# Effective electron mass and effective hole mass for a set of crystals that contain silicon

So far, 10 crystals that contain silicon have been calculated with RPBE in VASP 6.6.1, and their effective electron mass and effective hole mass are listed in the table. These results rest on structures relaxed earlier with PBE. The mean atomic mass is not a calculated result but follows from the formula.

```
crystal        structure  mean atomic mass (u)  electron mass (mₑ)  hole mass (mₑ)
ZrHfSiGeO8         I-4m2                    42                0.77            2.92
Cd4SiGeSn2O12        R-3                    49                0.17            2.18
ZrHf2Si4SnO16       Immm                    39                0.65            1.64
Mg4Ti2SiGeO12         R3                    24                1.60            1.63
SiPb2O4           I4/mmm                    72                0.34            0.89
SiGe5N8             R-3m                    36                0.21            0.79
ZnSiS3               R3c                    38                0.16            0.67
SiC               P6_3mc                    20                0.35            0.62
Si4PbC5              R3m                    38                0.38            0.61
SiSnC2              P3m1                    43                0.41            0.45
```

No clear connection between effective hole mass and effective electron mass appears in these results. The effective hole mass of ZrHf2Si4SnO16 (1.64 mₑ) is close to that of Mg4Ti2SiGeO12 (1.63 mₑ), but the effective electron mass is not: 0.65 mₑ compared with 1.60 mₑ.